Calculated density of states near the Fermi level, lattice parameter b and lattice parameter a of crystals of space group Cmmm

The table lists 7 crystals of space group Cmmm. For each, it gives the density of states near the Fermi level, lattice parameter b and lattice parameter a. The values were calculated with PBE+rVV10L in VASP 6.6.1.

| crystal | DOS within 0.2 eV of the Fermi level (states/eV per atom) | b (Å) | a (Å) |
|---|---|---|---|
| V3Mn | 0.967 | 4.23 | 2.9191 |
| HfTi | 1.898 | 5.09 | 3.0970 |
| ZrHf | 1.603 | 5.29 | 3.1833 |
| ScHf | 1.952 | 5.27 | 3.2221 |
| NbAg | 0.778 | 4.35 | 3.2951 |
| HfTa | 1.668 | 4.81 | 3.4022 |
| TiSi | 0.591 | 4.20 | 3.6367 |

A larger lattice parameter b generally went with a higher density of states near the Fermi level. This was a tendency, not a strict rule. Compare ZrHf with HfTi. The lattice parameter b of ZrHf was 5.29 Å, that of HfTi was 5.09 Å. The density of states near the Fermi level came to 1.603 states/eV per atom and 1.898 states/eV per atom. So the density of states near the Fermi level of ZrHf was lower, against the tendency. Of all the crystals, ScHf reached the highest density of states near the Fermi level: 1.952 states/eV per atom. TiSi had the lowest density of states near the Fermi level: 0.591 states/eV per atom.